For 19 crystals that contain molybdenum I calculated the minimum optical phonon frequency and Debye temperature with PET-OMAD-S, using UPET. The results are in the table. Unlike the other columns, the mean atomic mass came from the formula alone.

\begin{tabular}{lrrrr}
\hline
crystal & structure & min. optical phonon at Γ (cm⁻¹) & mean atomic mass (u) & elastic Debye temperature (K) \\
\hline
VMoSi4 & C2/m & 222.4 & 43.2 & 723 \\
TiMoCN & P4/mmm & 122.7 & 42.5 & 675 \\
ZrHfMo4N6 & P312 & 121.8 & 61.5 & 648 \\
W3Mo5N8 & C2/m & -157.6 & 71.5 & 639 \\
Mo2Si3Ge & Aem2 & 135.7 & 58.1 & 634 \\
W3Mo2Si10 & C2/m & 91.5 & 68.3 & 608 \\
TiAlMoC & P-6m2 & 86.1 & 45.7 & 604 \\
MoSiC2 & R3m & 147.1 & 37.0 & 583 \\
Ti2NbMoN2 & Imm2 & 144.0 & 52.1 & 529 \\
Mo6BC3 & Amm2 & 111.1 & 62.3 & 525 \\
GaMo6P & Pm-3 & 139.4 & 84.5 & 493 \\
HfVMoC2 & R3m & 99.2 & 69.9 & 473 \\
Ta2WMoP4 & Pmm2 & 97.0 & 95.7 & 440 \\
Ti2PtMoSi4 & Pm & 83.9 & 62.4 & 381 \\
NbMo2 & I4/mmm & 185.5 & 94.9 & 376 \\
W3Mo4 & R3m & 130.2 & 133.6 & 361 \\
AgMo3 & P2/m & 57.5 & 98.9 & 337 \\
TiNbMo2 & F-43m & 183.3 & 83.2 & 305 \\
Nb2Mo & Fmmm & 122.6 & 93.9 & 286 \\
\hline
\end{tabular}

There was a general tendency for a higher mean atomic mass to go with a lower Debye temperature. One exception was ZrHfMo4N6: its mean atomic mass was higher than that of MoSiC2 (61.5 u against 37.0 u), yet its Debye temperature was higher (648 K against 583 K). I found a further exception in W3Mo5N8 compared with Ti2NbMoN2. The mean atomic mass of W3Mo5N8 was higher (71.5 u vs. 52.1 u), but the Debye temperature of W3Mo5N8 was higher (639 K vs. 529 K).

The table of phonon frequencies used negative values to mark imaginary frequencies. A structure with one of these was not stable as it stood. Calculations of this kind did not show whether all of these crystals can be made, and some of them exist only on paper.